Mean nearest-neighbour distance, Poisson's ratio and Young's modulus of crystals of space group P6_3mc that contain antimony

Recorded below are the mean nearest-neighbour distance, Poisson's ratio and Young's modulus of 12 crystals of space group P6_3mc that contain antimony. Every value was calculated with PBEsol using VASP.

```
crystal,mean nearest-neighbour distance (Å),Poisson's ratio,Young's modulus (GPa)
Na2LiSb,2.916,0.338,20.0
NaSnSb,3.011,0.278,32.0
KSnSb,3.107,0.257,33.7
LiMgSb,2.848,0.288,43.1
LiCdSb,2.877,0.328,43.3
Ga2InSb3,2.682,0.284,61.1
BeAgSb,2.461,0.326,61.4
BeAuSb,2.457,0.347,65.7
CaAlSbO,2.145,0.256,82.9
Ga4SbAs3,2.478,0.249,94.8
Ga4SbP3,2.394,0.246,112.5
Ga4SbN3,2.062,0.313,125.5
```

Sorting the table by Young's modulus shows the mean nearest-neighbour distance decreasing for the most part. KSnSb and Na2LiSb do not fit the pattern. With 33.7 GPa, KSnSb has a higher Young's modulus than Na2LiSb with 20.0 GPa, yet the mean nearest-neighbour distance of KSnSb (3.107 Å) is larger than that of Na2LiSb (2.916 Å). Dividing the table by whether the crystals contain gallium gives a mean Young's modulus of 98.5 GPa for the 4 that do and 47.8 GPa for those that do not. Ga4SbN3 shows the highest Young's modulus in the table (125.5 GPa), Na2LiSb the lowest (20.0 GPa). Down the group the Young's modulus falls at each step: Ga4SbN3 125.5 GPa, Ga4SbP3 112.5 GPa, Ga4SbAs3 94.8 GPa.